Survey of substitution energy, change in volume per atom and distance to the site's neighbours in point defects in crystals that contain hafnium

Each row gives the calculated substitution energy, change in volume per atom and distance to the site's neighbours for one of 12 point defects in crystals that contain hafnium. The calculations used r2SCAN, run in the unnamed code.

```
crystal     crystal structure                      defect  substitution energy (eV)  change in volume (%)  mean distance to neighbours (Å)
Hf2Ge                  I4/mcm  Ti-doped, cell of 24 atoms                      0.30                 -0.88                            3.180
HfPtSi                   Pnma  Ta-doped, cell of 24 atoms                      1.25                 -0.85                            3.012
HfAl3                  I4/mmm  Sc-doped, cell of 40 atoms                     -0.11                  0.24                            2.887
HfB2                   P6/mmm  La-doped, cell of 54 atoms                      4.68                  2.54                            2.615
ZrHfC2                   R-3m  Ge-doped, cell of 64 atoms                      3.13                  1.68                            2.500
ZrHf2C2                  R-3m  Sc-doped, cell of 35 atoms                      0.63                  0.08                            2.395
ZrHfN2                     Pm   O-doped, cell of 24 atoms                     -1.07                  0.14                            2.346
Hf2Ti2NbN5                R3m  Sb-doped, cell of 40 atoms                      6.34                  2.07                            2.298
Zr2HfTiN4                P2/m  Mo-doped, cell of 32 atoms                      2.93                 -1.07                            2.287
HfWCN                    P3m1   B-doped, cell of 36 atoms                      1.12                  0.60                            2.269
Zr2HfTiO8                  P2   F-doped, cell of 48 atoms                      0.36                  0.76                            2.238
HfMoSi2C4                P3m1  Fe-doped, cell of 32 atoms                      0.50                 -1.86                            1.861
```

- No crystal in the table exceeds the distance to the site's neighbours of Ti-doped Hf2Ge, which is 3.180 Å. None falls below that of Fe-doped HfMoSi2C4, which is 1.861 Å.
- Within this set, the change in volume per atom does not follow the distance to the site's neighbours in any recognizable way.
- Sb-doped Hf2Ti2NbN5 and Mo-doped Zr2HfTiN4 are close in distance to the site's neighbours, at 2.298 Å and 2.287 Å, yet well apart in change in volume per atom, at 2.07 % and -1.07 %.